### Maximum atomic spin moment and gap between filled and empty levels of point defects in crystals that contain nitrogen

This table shows the maximum atomic spin moment and gap between filled and empty levels of 10 point defects in crystals that contain nitrogen. None of the values is measured: all were calculated in GPAW 26.7.0 with PBE+D3(BJ). These calculations start from structures that had been relaxed with PBE, not with the method used for the values themselves.

| crystal | crystal structure | defect | max. spin moment of an atom (μB) | gap between filled and empty levels (eV) |
|---|---|---|---|---|
| Si3N4 | P31c | N vacancy (site 2 of 4), cell of 27 atoms | 0.11 | 0.000 |
| MgSiN2 | Pna2_1 | Mg vacancy, cell of 31 atoms | 0.15 | 0.000 |
| Si5GeN8 | I-4 | B-doped, cell of 28 atoms | 0.04 | 0.000 |
| AlGa5N6 | P31m | Al interstitial, cell of 37 atoms | 0.14 | 0.000 |
| Ga2InN3 | P3m1 | Ga vacancy (site 1 of 4), cell of 35 atoms | 0.26 | 0.000 |
| Si3Ge3N8 | Pm | Si vacancy (site 3 of 3), cell of 27 atoms | 0.32 | 0.000 |
| ZnAl6SnN8 | Pm | N vacancy (site 4 of 6), cell of 31 atoms | 0.11 | 0.071 |
| GaN | zinc blende | Ga vacancy, cell of 31 atoms | 0.23 | 0.417 |
| NaAgN2O4 | Cm | 25% C | 0.17 | 0.625 |
| Si2GeN4 | I-42d | C-doped, cell of 28 atoms | 0.23 | 0.891 |

Of all the crystals listed, the Si vacancy in Si3Ge3N8 has the largest maximum atomic spin moment, at 0.32 μB. The smallest maximum atomic spin moment belongs to B-doped Si5GeN8, at 0.04 μB. For these crystals the maximum atomic spin moment does not follow the gap between filled and empty levels in any clear way.